# Computed mean nearest-neighbour distance and bulk modulus across crystals that contain lead

This page gives calculated mean nearest-neighbour distance and bulk modulus for 12 crystals that contain lead. The calculations were done in VASP 6.6.1 at the PBEsol level.

<table>
<tr><th>crystal</th><th>structure</th><th>mean nearest-neighbour distance (Å)</th><th>bulk modulus (GPa)</th></tr>
<tr><td>TlPbI3</td><td>cubic perovskite</td><td>3.3398</td><td>17.9</td></tr>
<tr><td>Sr3PbTe4</td><td>Pm-3m</td><td>3.2904</td><td>37.2</td></tr>
<tr><td>GeSn2Pb</td><td>P-4m2</td><td>2.7401</td><td>42.0</td></tr>
<tr><td>Mg3PbSe4</td><td>P-43m</td><td>2.6321</td><td>43.2</td></tr>
<tr><td>Ge2SnPb</td><td>P-4m2</td><td>2.6784</td><td>46.6</td></tr>
<tr><td>MgSnPbTe3</td><td>P3m1</td><td>3.0708</td><td>47.0</td></tr>
<tr><td>MgPbTeSe</td><td>R3m</td><td>2.9091</td><td>52.1</td></tr>
<tr><td>Cd2SnPbP4</td><td>I-4</td><td>2.5415</td><td>60.6</td></tr>
<tr><td>SrPbF4</td><td>R-3m</td><td>2.5065</td><td>75.4</td></tr>
<tr><td>PbF2</td><td>fluorite</td><td>2.5517</td><td>77.4</td></tr>
<tr><td>HgPb3F8</td><td>Pm-3m</td><td>2.4657</td><td>83.1</td></tr>
<tr><td>Ba2SnPbO6</td><td>P4/mmm</td><td>2.2555</td><td>126.4</td></tr>
</table>

Ba2SnPbO6 comes out with the highest bulk modulus, at 126.4 GPa, while TlPbI3 has the lowest bulk modulus, at 17.9 GPa. There is a rough trend that the bulk modulus is lower where the mean nearest-neighbour distance is larger. MgPbTeSe and Mg3PbSe4 do not follow this. The mean nearest-neighbour distance of MgPbTeSe is larger (2.9091 Å versus 2.6321 Å), but its bulk modulus of 52.1 GPa is higher than the 43.2 GPa of Mg3PbSe4. If we split the table, the 3 crystals that contain fluorine average 78.6 GPa in bulk modulus, and the remaining ones 52.6 GPa.